### Results for films with (0001) faces: mean nearest-neighbour distance and density of states near the Fermi level

We calculate mean nearest-neighbour distance and density of states near the Fermi level for 12 films with (0001) faces with PBE, running SIESTA 5.4.2, and list the results below.

| crystal | crystal structure | film | mean nearest-neighbour distance (Å) | DOS within 0.2 eV of the Fermi level (states/eV per atom) |
|---|---|---|---|---|
| VSi2(0001) | P6_422 | 4.2 Å | 2.46 | 0.783 |
| In(0001) | R-3m | 14.2 Å | 3.35 | 0.485 |
| KLi2Bi(0001) | – | 8 Å, K at the surface | 2.98 | 0.081 |
| Ag(0001) | – | 7 Å, Ag at the surface | 2.85 | 0.279 |
| Zr3N2(0001) | R-3c | 5.2 Å | 2.12 | 1.068 |
| Cu(0001) | hcp | 10.3 Å | 2.55 | 0.346 |
| Lu(0001) | hcp | 13.7 Å | 3.36 | 2.105 |
| Re(0001) | P6_3/mmc | 6.7 Å | 2.70 | 1.139 |
| Mg3Au(0001) | P6_3/mmc | 17.1 Å | 2.78 | 0.350 |
| Ti(0001) | hcp | 11.6 Å | 2.78 | 1.501 |
| La3Y(0001) | – | 9 Å, La at the surface | 3.66 | 2.315 |
| Al(0001) | P6_3/mmc | 11.6 Å | 2.84 | 0.465 |

La3Y(0001) has the largest mean nearest-neighbour distance in the table, at 3.66 Å, and Zr3N2(0001) the smallest, at 2.12 Å. In this table the mean nearest-neighbour distance and the density of states near the Fermi level show no clear relation.